Listed below are 17 crystals of three elements. For each, the density and density of states near the Fermi level were calculated with SCAN, using VASP 6.6.1.

| crystal | structure | density (g/cm³) | DOS within 0.2 eV of the Fermi level (states/eV per atom) |
|---|---|---|---|
| BaFe2As2 | I4/mmm | 6.9 | 0.581 |
| Ta2CN | P-6m2 | 14.7 | 0.468 |
| VMoN2 | Pmm2 | 7.8 | 0.461 |
| TaPbO3 | cubic perovskite | 11.0 | 0.435 |
| InSiPb | P6_3/mmc | 8.0 | 0.416 |
| ScCd3C | Pm-3m | 6.7 | 0.415 |
| LiMgSn | half-Heusler | 3.8 | 0.406 |
| MgIn3Pt2 | R3m | 10.0 | 0.403 |
| BaMoO3 | cubic perovskite | 7.1 | 0.384 |
| Hf2SnC | P6_3/mmc | 11.9 | 0.349 |
| MgAuSn | half-Heusler | 8.7 | 0.326 |
| Li2CuSb | Heusler | 5.4 | 0.314 |
| Li2MgTl | Heusler | 5.6 | 0.279 |
| HfTiN2 | P-6m2 | 10.1 | 0.269 |
| Hf4CN3 | Pm-3m | 13.8 | 0.256 |
| TaAl2Cu | P4/mmm | 8.6 | 0.256 |
| Al2NiAg | Heusler | 6.8 | 0.217 |

These data show no clear dependence of the density of states near the Fermi level on the density. BaFe2As2 and Al2NiAg agree closely in density, with 6.9 g/cm³ and 6.8 g/cm³. They differ clearly in density of states near the Fermi level, with 0.581 states/eV per atom and 0.217 states/eV per atom.